The table below lists the electron affinity, band gap and ionisation energy of 13 single layers. All values were calculated with LDA in PySCF. Be aware that the structures were not relaxed with the same method. The relaxation was done earlier with PBE.

```
crystal      electron affinity (eV)  band gap (eV)  ionisation energy (eV)
Pt2SnSe6                      4.501            1.1                   5.571
Pt2SnTe6                      4.573            0.4                   4.934
Sn4Te3Se                      3.845            0.7                   4.582
GeSnSe4                       5.912            0.2                   6.115
LiCuBr2                       3.674            2.1                   5.803
GeSnS4                        6.063            0.9                   6.970
Bi3SbTe3Se3                   5.197            0.5                   5.653
InBi3Te3Se3                   5.190            0.6                   5.838
InS                           5.003            1.5                   6.503
Ge4Te3Se                      3.773            0.9                   4.625
InTe                          4.317            1.3                   5.604
HfSe2                         5.140            0.8                   5.894
GaBi3Te3Se3                   5.233            0.5                   5.705
```

The electron affinity spans a range from 3.674 eV for LiCuBr2 up to 6.063 eV for GeSnS4, which mark the smallest and largest values in the set. The electron affinity mostly follows the ionisation energy. Crystals whose ionisation energy is higher generally show a larger electron affinity. There are exceptions, LiCuBr2 among them. Its ionisation energy (5.803 eV) is higher than that of Pt2SnTe6 (4.934 eV), while its electron affinity (3.674 eV) is smaller than that of Pt2SnTe6 (4.573 eV). The ionisation energy barely separates LiCuBr2 from InBi3Te3Se3, 5.803 eV against 5.838 eV, while the electron affinity does: 3.674 eV for LiCuBr2 and 5.190 eV for InBi3Te3Se3.